**Results for crystals of space group P2_1: mean nearest-neighbour distance and density**

For 11 crystals of space group P2_1, the mean nearest-neighbour distance and density were calculated with PET-OMAD-S using UPET, and the results are given below. No calculation is required for the mean atomic mass, which is fixed by the formula.

```
crystal     mean nearest-neighbour distance (Å)  mean atomic mass (u)  density (g/cm³)
GaRu2Bi                                  2.5684                 120.2             12.2
CoPtSi2                                  2.3677                  77.5             10.4
GaCo2As                                  2.3239                  65.6              9.0
CoNiSiGe                                 2.3258                  54.6              7.9
FePdAs2Se2                               2.3555                  78.3              7.8
WMoO6                                    1.7828                  47.0              5.7
HfSnS4                                   2.5004                  70.9              5.6
Ga4AsPN2                                 2.0707                  51.6              5.5
CrWO6                                    1.7069                  41.5              5.3
MgZnSi2N4                                1.8209                  25.2              4.0
LiGaS2                                   2.2638                  35.2              2.9
```

A tendency is seen for the mean nearest-neighbour distance to be larger where the mean atomic mass is higher. One deviation is found for FePdAs2Se2 and HfSnS4. The mean atomic mass is 78.3 u for FePdAs2Se2 and 70.9 u for HfSnS4, while the mean nearest-neighbour distance is 2.3555 Å and 2.5004 Å, so the mean nearest-neighbour distance of FePdAs2Se2 is smaller despite its higher mean atomic mass. At the upper end of the range of mean nearest-neighbour distance lies GaRu2Bi with 2.5684 Å. At the lower end lies CrWO6 with 1.7069 Å.